The table below lists the change in volume per atom and substitution energy of 6 point defects in crystals that contain antimony, all calculated with PBE+D3 in CP2K.

| crystal | crystal structure | defect | change in volume (%) | substitution energy (eV) |
|---|---|---|---|---|
| BiSbTe2Se | R3m | As-doped, cell of 35 atoms | -1.188 | 1.2 |
| Ga3Sb2As | I-4m2 | Si-doped, cell of 30 atoms | -0.647 | 1.1 |
| Sb2S3 | R-3m | As-doped, −0.5% biaxial strain in the (0001) plane, cell of 35 atoms | -0.495 | 1.2 |
| AlInSbAs | R3m | Se-doped, cell of 28 atoms | 1.131 | 0.1 |
| Sb2Te2S | P1 | Bi-doped, cell of 30 atoms | 1.150 | -0.2 |
| AlInSbP | R3m | Se-doped, cell of 28 atoms | 2.049 | 0.1 |

Next, compare substitution energy and change in volume per atom. In this table, a higher substitution energy usually goes along with a smaller change in volume per atom. Looking closely, As-doped Sb2S3 and Si-doped Ga3Sb2As do not fit the pattern. The substitution energy is 1.2 eV for As-doped Sb2S3 and 1.1 eV for Si-doped Ga3Sb2As, while the change in volume per atom is -0.495 % for As-doped Sb2S3 and -0.647 % for Si-doped Ga3Sb2As, so the change in volume per atom of As-doped Sb2S3 is larger. A note on the defects: they are neutral, and their energies are for atoms exchanged with the pure elements.